Films that contain indium, density of states near the Fermi level and work function

Below are the density of states near the Fermi level and work function for 8 films that contain indium. I computed every value with r2SCAN in VASP. Before these runs, the structures were relaxed with PBEsol.

| crystal | crystal structure | film | DOS within 0.2 eV of the Fermi level (states/eV per atom) | work function (eV) |
|---|---|---|---|---|
| In2AuSb2(001) | P2/c | 11.4 Å | 0.288 | 4.3 |
| Li5In4(11-20) | P-3m1 | 9.4 Å | 0.310 | 3.9 |
| GaIn4Te5(100) | C2/m | 12.4 Å | 0.332 | 4.4 |
| Y5In10Au3Te12(001) | – | 9 Å, In at the surface | 0.372 | 4.0 |
| InAg2Sn(010) | P2_1/m | 7.4 Å | 0.386 | 4.3 |
| In3Ni2(10-10) | P-3m1 | 11.3 Å | 0.467 | 4.5 |
| InNi2Sb(100) | Pmn2_1 | 5.8 Å | 0.597 | 4.6 |
| Ca2In(010) | Pnma | 5.3 Å | 0.610 | 2.8 |

Ca2In(010) has the highest density of states near the Fermi level in the table (0.610 states/eV per atom), and In2AuSb2(001) has the lowest density of states near the Fermi level (0.288 states/eV per atom). In these crystals the work function and the density of states near the Fermi level look unrelated.